**Calculated band gap and mean nearest-neighbour distance of crystals with the wurtzite structure**

The table lists the band gap and mean nearest-neighbour distance of 12 crystals with the wurtzite structure, which we calculate with HISS in the unnamed code.

| crystal | band gap (eV) | mean nearest-neighbour distance (Å) |
|---|---|---|
| BeO | 11.00 | 1.64 |
| BN | 7.28 | 1.55 |
| MgO | 6.23 | 1.96 |
| MgS | 5.13 | 2.44 |
| GaN | 4.23 | 1.93 |
| ZnS | 4.00 | 2.33 |
| BAs | 2.06 | 2.05 |
| BP | 1.97 | 1.95 |
| CdSe | 1.96 | 2.64 |
| CdO | 1.88 | 2.18 |
| GaAs | 1.76 | 2.44 |
| HgSe | 0.21 | 2.65 |

Of all entries, HgSe shows the largest mean nearest-neighbour distance (2.65 Å) and BN the smallest mean nearest-neighbour distance (1.55 Å). We see mean nearest-neighbour distance and band gap move in opposite directions in most rows: a crystal with a larger mean nearest-neighbour distance usually has a smaller band gap. MgS and BP go against this tendency. The mean nearest-neighbour distance of MgS is larger (2.44 Å against 1.95 Å), yet its band gap is larger (5.13 eV against 1.97 eV).